Using SIESTA with PBE, we calculated the Fermi velocity and density of 11 crystals that contain rhenium, and the results are collected in the table. Values of mean atomic mass follow from the formula alone.

| crystal | mean Fermi velocity (×10⁵ m/s) | density (g/cm³) | mean atomic mass (u) |
|---|---|---|---|
| ReMoP2 (P-3m1) | 5.1 | 9.84 | 86.0 |
| MgReAs2 (R3m) | 2.4 | 6.05 | 90.1 |
| Re3Mo (P-6m2) | 4.0 | 17.85 | 163.6 |
| ReW (CsCl type) | 6.2 | 19.60 | 185.0 |
| TiTaRe2 (P4mm) | 5.3 | 15.71 | 150.3 |
| ReO3 (ReO3 type) | 8.6 | 7.19 | 58.6 |
| TaRe2 (CdI2 type) | 6.0 | 19.17 | 184.5 |
| IrRe3 (I4/mmm) | 5.6 | 21.11 | 187.7 |
| Re3Mo (I4/mmm) | 6.8 | 17.84 | 163.6 |
| Re3Mo (Pmm2) | 4.0 | 17.87 | 163.6 |
| ZnRe (CsCl type) | 5.5 | 14.82 | 125.8 |

At 21.11 g/cm³, the density of IrRe3 is the highest listed. MgReAs2 sits at the other end with 6.05 g/cm³. Sorting by mean atomic mass shows a tendency: the higher the mean atomic mass, the higher the density, with some departures. MgReAs2 and ReMoP2 run against this tendency: MgReAs2 has the higher mean atomic mass of the two (90.1 u against 86.0 u), yet its density is lower (6.05 g/cm³ against 9.84 g/cm³). The lower density of MgReAs2 comes from the room its atoms take up, 24.739 Å³ per atom against 14.522 Å³ for ReMoP2. Density is mean atomic mass over volume per atom, and the larger volume outweighs the heavier atoms of MgReAs2.

Densities calculated with PBE are usually slightly too low, since its volumes are slightly larger than measured.